Calculations with PBE in VASP gave density of states near the Fermi level, band gap and mean nearest-neighbour distance for 11 films that contain indium. The table collects the results.

| crystal | crystal structure | film | DOS within 0.2 eV of the Fermi level (states/eV per atom) | band gap (eV) | mean nearest-neighbour distance (Å) |
|---|---|---|---|---|---|
| InAg(11-20) | P3m1 | 9.8 Å | 0.325 | 0.0 | 2.87 |
| InAg3(11-20) | P-6m2 | 9.2 Å | 0.345 | 0.0 | 2.86 |
| In2Au3Bi(010) | C2/m | 10.8 Å | 0.368 | 0.0 | 2.89 |
| In2Au(100) | P4/nmm | 5.3 Å | 0.407 | 0.0 | 2.96 |
| InAgAu3(11-20) | P3m1 | 6.9 Å | 0.410 | 0.0 | 2.78 |
| InCd3(10-10) | R-3m | 4.8 Å | 0.415 | 0.0 | 3.07 |
| InBi(100) | P4/nmm | 14.9 Å | 0.439 | 0.0 | 3.13 |
| InP(10-10) | NiAs type | 6.7 Å | 0.463 | 0.0 | 2.74 |
| ZnIn2(101) | I4/mcm | 6.5 Å | 0.537 | 0.0 | 2.87 |
| GaIn2Te3(100) | Immm | 6.5 Å | 0.539 | 0.0 | 3.02 |
| In3Ni2(0001) | P-3m1 | 5.4 Å | 0.713 | 0.0 | 2.70 |

In this table the density of states near the Fermi level and the mean nearest-neighbour distance show no clear relation.